### Computed minimum direct gap and volume per atom for crystals of space group Cm

The data set covers 15 crystals of space group Cm. For each of them it gives the minimum direct gap and volume per atom, calculated with PBEsol using VASP.

| crystal | minimum direct gap (eV) | volume per atom (Å³) |
|---|---|---|
| CdSiO3 | 0.79 | 11.036 |
| PbH2O2 | 2.47 | 11.655 |
| Al6PN5 | 0.62 | 11.804 |
| ScGa2N3 | 2.17 | 12.303 |
| Ta2NbAsO10 | 2.37 | 12.702 |
| AlAs2N3 | 0.67 | 12.977 |
| LaSb3O8 | 2.28 | 13.253 |
| NbVWO8 | 1.86 | 13.275 |
| In2Cd3GeO8 | 0.49 | 13.576 |
| Al3Ga4P3N4 | 0.30 | 14.343 |
| Al2AsN | 1.65 | 15.713 |
| InBiO3 | 2.83 | 15.946 |
| Hf2Sn2SeS7 | 0.20 | 23.099 |
| SnPb2Te2Se | 0.16 | 30.940 |
| CsSrBr3 | 4.38 | 41.449 |

Of all entries, CsSrBr3 has the largest minimum direct gap (4.38 eV) and SnPb2Te2Se the smallest (0.16 eV). As far as this table goes, minimum direct gap does not follow volume per atom in any clear way.